Calculated density of states near the Fermi level and density of crystals of two elements

This section turns to 15 crystals of two elements, whose density of states near the Fermi level and density were computed with r2SCAN as implemented in the unnamed plane-wave code and are listed in the table that follows. The column of mean atomic masses stands apart from the rest, as these values follow from the formula rather than from the calculations.

```
crystal,DOS within 0.2 eV of the Fermi level (states/eV per atom),density (g/cm³),mean atomic mass (u)
InSb (CsCl type),0.55,7.29,118.29
Ta3Au (Pm-3n),1.38,17.37,184.95
NiCu5 (C2/m),0.42,9.28,62.74
TiMo5 (P4/mmm),0.50,9.33,87.94
AlNi (CsCl type),0.40,6.06,42.84
ScCu (CsCl type),0.63,5.32,54.25
SiGe (NiAs type),0.32,4.70,50.36
ZnSe (NiAs type),0.08,6.32,72.18
ScAu2 (cubic Laves),1.14,12.56,146.30
YbTe (rock salt),0.60,8.08,150.32
GeSn (NiAs type),0.50,6.59,95.67
VW (Fd-3m),0.91,13.38,117.39
InS (Pnma),0.19,5.21,73.44
GaSe (I4/mmm),0.08,6.04,74.35
Al7Cd (P4/mmm),0.38,3.71,37.66
```

As a rough tendency, rather than a strict rule, the density is higher for those crystals whose density of states near the Fermi level is higher. The comparison between ScCu and NiCu5 does not fit this picture. The density of states near the Fermi level of ScCu is 0.63 states/eV per atom, higher than the 0.42 states/eV per atom of NiCu5, but the density of ScCu is lower, at 5.32 g/cm³ compared with 9.28 g/cm³.